Sheets that contain tellurium: layer spacing, interlayer binding energy and mean nearest-neighbour distance

Here we collect 6 sheets that contain tellurium. For each, the layer spacing, interlayer binding energy and mean nearest-neighbour distance were calculated with r2SCAN+D3(BJ), using VASP 6.6.1.

| crystal | form | layer spacing (Å) | binding energy of the two layers (J/m²) | mean nearest-neighbour distance (Å) |
|---|---|---|---|---|
| NbTeSe | turned 180°, Se over a hollow | 6.60 | 0.46 | 2.6648 |
| WTeS | turned 180°, S over a hollow | 6.76 | 0.41 | 2.5228 |
| Ti2PTe2 | parallel, Te over Te | 10.26 | 0.31 | 2.5918 |
| Ga2TeSe | parallel, Te over Ga | 8.27 | 0.25 | 2.4963 |
| Bi2Te2S | turned 180°, Te over Te | 11.08 | 0.18 | 3.0146 |
| HgPbTe2 | parallel, Te over Te | 9.39 | 0.15 | 2.8883 |

- The interlayer binding energy ranges from 0.15 J/m² for HgPbTe2 up to 0.46 J/m² for NbTeSe.
- There is a general tendency for the layer spacing to be smaller in crystals whose interlayer binding energy is higher.
- Not every pair follows this. Although Ti2PTe2 has a higher interlayer binding energy than Ga2TeSe (0.31 J/m² against 0.25 J/m²), its layer spacing is larger (10.26 Å against 8.27 Å).